For 8 crystals of space group P-6m2 that contain carbon, the formation energy and volume per atom given here were computed with PBE, using GPAW.

| crystal | formation energy (eV/atom) | volume per atom (Å³) |
|---|---|---|
| LuYIr6BC3 | -0.08 | 13.19 |
| TaNbPC | -0.14 | 16.52 |
| Cu6TeC | 0.61 | 14.58 |
| TaNb4CN4 | -0.99 | 11.00 |
| Ag6TeC | 0.67 | 19.68 |
| MgGa2C2 | 0.80 | 14.08 |
| Au6TeC | 0.75 | 20.05 |
| TaNb3C4 | -0.49 | 13.17 |

On the whole, the volume per atom follows the formation energy. Where the formation energy is higher, the volume per atom is usually larger too. Compare MgGa2C2 with TaNbPC. The former has the higher formation energy, 0.80 eV/atom against -0.14 eV/atom, but its volume per atom is smaller, 14.08 Å³ against 16.52 Å³.